**Calculated mean nearest-neighbour distance and density of states near the Fermi level of films with (111) faces that contain silver**

The mean nearest-neighbour distance and density of states near the Fermi level shown here for 10 films with (111) faces that contain silver come from PBEsol calculations run in GPAW 26.7.0.

```
crystal         crystal structure                     film  mean nearest-neighbour distance (Å)  DOS within 0.2 eV of the Fermi level (states/eV per atom)
Cu3Ag(111)             Cu3Au type                    8.6 Å                                2.566                                                       0.27
Ag3Pt(111)             Cu3Au type                    9.3 Å                                2.797                                                       0.28
Cu3Ag2(111)                     –  10 Å, Ag at the surface                                2.517                                                       0.29
Ag(111)                         –  10 Å, Ag at the surface                                2.832                                                       0.29
Ag2Au3(111)                     –  12 Å, Ag at the surface                                2.878                                                       0.30
CuAg(111)                       –   9 Å, Cu at the surface                                2.643                                                       0.30
InAg3(111)             Cu3Au type                    9.6 Å                                2.900                                                       0.39
AlAg(111)                       –  10 Å, Al at the surface                                2.791                                                       0.40
CoAg(111)                       –   8 Å, Ag at the surface                                2.415                                                       0.44
Ni2Ag3Pt3(111)                  –   9 Å, Pt at the surface                                2.660                                                       1.21
```

At 1.21 states/eV per atom, the density of states near the Fermi level of Ni2Ag3Pt3(111) is the highest density of states near the Fermi level here. The lowest density of states near the Fermi level is that of Cu3Ag(111), at 0.27 states/eV per atom. There is no clear connection between the mean nearest-neighbour distance and the density of states near the Fermi level for these crystals.